Using CP2K at the LDA level, the Debye temperature and mean nearest-neighbour distance were computed for 14 crystals of two elements, and the table below reports them.

<table>
<tr><th>crystal</th><th>structure</th><th>elastic Debye temperature (K)</th><th>mean nearest-neighbour distance (Å)</th></tr>
<tr><td>CaPb3</td><td>Cu3Au type</td><td>159.0</td><td>3.3765</td></tr>
<tr><td>InSb</td><td>Cmcm</td><td>155.2</td><td>2.9634</td></tr>
<tr><td>CaCl2</td><td>Pnnm</td><td>247.3</td><td>2.6919</td></tr>
<tr><td>SnS</td><td>Pnma</td><td>255.6</td><td>2.6193</td></tr>
<tr><td>InAs</td><td>zinc blende</td><td>242.2</td><td>2.6186</td></tr>
<tr><td>Ge4Sn</td><td>I-4m2</td><td>320.1</td><td>2.4854</td></tr>
<tr><td>Mn3Fe</td><td>Cu3Au type</td><td>658.7</td><td>2.4154</td></tr>
<tr><td>As3P</td><td>R-3m</td><td>354.9</td><td>2.4042</td></tr>
<tr><td>Si5Sn</td><td>I-4m2</td><td>484.5</td><td>2.3824</td></tr>
<tr><td>SiGe</td><td>wurtzite</td><td>469.5</td><td>2.3686</td></tr>
<tr><td>SiGe</td><td>R-3m</td><td>467.6</td><td>2.3497</td></tr>
<tr><td>Si3Ge</td><td>C2/m</td><td>538.1</td><td>2.3406</td></tr>
<tr><td>Ge3C</td><td>P3m1</td><td>420.8</td><td>2.1048</td></tr>
<tr><td>SiO2</td><td>R32</td><td>430.4</td><td>1.6086</td></tr>
</table>

Across the table, crystals with a higher Debye temperature mostly have a smaller mean nearest-neighbour distance, although the link is not strict. Not every pair fits the tendency. The Debye temperature of Mn3Fe (658.7 K) is higher than that of Ge3C (420.8 K), but the mean nearest-neighbour distance of Mn3Fe, 2.4154 Å, is larger than the 2.1048 Å found for Ge3C. Another case that does not follow the tendency involves Si5Sn and SiO2. The Debye temperature of Si5Sn is higher (484.5 K against 430.4 K), but its mean nearest-neighbour distance of 2.3824 Å is larger than that of SiO2, which is 1.6086 Å. Looking at the Debye temperature column, Mn3Fe stands at the top with 658.7 K, whereas InSb, at 155.2 K, has the lowest Debye temperature of the table.